Calculated values for films that contain phosphorus: band gap, electron affinity and ionisation energy

Here we turn to 11 films that contain phosphorus. Their band gap, electron affinity and ionisation energy, as listed in the table, come from calculations with PBEsol+D3(BJ) performed in GPAW 26.7.0. Relaxation of the crystal structures had been carried out with r2SCAN before the present calculations.

| crystal | crystal structure | film | band gap (eV) | electron affinity (eV) | ionisation energy (eV) |
|---|---|---|---|---|---|
| Al2GaAs2P(11-20) | P3m1 | 5.9 Å | 0.408 | 5.0 | 5.42 |
| Ga5As3P2(100) | Imm2 | 5.9 Å | 0.307 | 4.9 | 5.22 |
| Al2InP3(11-20) | P3m1 | 6.0 Å | 0.550 | 4.9 | 5.42 |
| Al3GaIn2As3P3(010) | Cm | 12.1 Å | 1.121 | 4.1 | 5.25 |
| Ga6As5P(010) | Cm | 17.9 Å | 0.842 | 4.1 | 4.96 |
| InBP2(11-20) | R3m | 3.6 Å | 1.164 | 4.1 | 5.22 |
| Ga2AsP(11-20) | R3m | 7.8 Å | 1.139 | 4.0 | 5.15 |
| InP(11-20) | wurtzite | 8.4 Å | 1.453 | 3.9 | 5.40 |
| Ga5As4P(100) | Imm2 | 7.9 Å | 1.088 | 3.9 | 5.01 |
| AlInSbP(11-20) | R3m | 8.5 Å | 1.128 | 3.9 | 5.01 |
| SrCaPCl(110) | P4/mmm | 12.1 Å | 0.722 | 2.7 | 3.42 |

Crystals with a higher ionisation energy tend to have a larger electron affinity as well. A comparison of InP(11-20) with Ga6As5P(010) runs the other way. With 5.40 eV against 4.96 eV, the ionisation energy of InP(11-20) is higher, while its electron affinity, 3.9 eV against 4.1 eV, is smaller. Despite an almost equal ionisation energy, 5.42 eV for Al2GaAs2P(11-20) and 5.40 eV for InP(11-20), the two crystals show a distinctly different electron affinity: 5.0 eV and 3.9 eV, respectively.